## Table of density of states near the Fermi level and Fermi velocity for crystals of the WC type

The 14 crystals of the WC type in the table are listed with their density of states near the Fermi level and Fermi velocity. These were obtained from calculations with LDA in VASP. The crystal structures had been relaxed with PBEsol beforehand. The mean atomic mass requires no calculation beyond the formula.

| crystal | mean atomic mass (u) | DOS within 0.2 eV of the Fermi level (states/eV per atom) | mean Fermi velocity (×10⁵ m/s) |
|---|---|---|---|
| CoPt | 127 | 1.0 | 3.60 |
| TiAu | 122 | 1.5 | 2.10 |
| WN | 99 | 0.5 | 7.36 |
| RuMo | 99 | 0.9 | 5.15 |
| TaC | 96 | 0.8 | 3.81 |
| CoAg | 83 | 1.4 | 2.65 |
| CoPd | 83 | 1.1 | 3.26 |
| CuRu | 82 | 1.2 | 3.73 |
| CoRh | 81 | 1.5 | 2.99 |
| MoP | 63 | 0.4 | 6.26 |
| CoCu | 61 | 1.2 | 2.82 |
| CoNi | 59 | 1.1 | 2.98 |
| FeNi | 57 | 1.1 | 2.85 |
| MoN | 55 | 0.5 | 6.38 |

Highest value of Fermi velocity: WN, 7.36 ×10⁵ m/s. Lowest value: TiAu, 2.10 ×10⁵ m/s. Crystals with a higher density of states near the Fermi level mostly have a lower Fermi velocity.

Compare CoRh with CoCu: the density of states near the Fermi level is 1.5 states/eV per atom and 1.2 states/eV per atom, so CoRh has the higher density of states near the Fermi level. The Fermi velocity of CoRh (2.99 ×10⁵ m/s) is nevertheless higher than that of CoCu (2.82 ×10⁵ m/s). Along CoNi 2.98 ×10⁵ m/s, CoPd 3.26 ×10⁵ m/s, CoPt 3.60 ×10⁵ m/s, the Fermi velocity grows at each step as one element is replaced by the next in its group.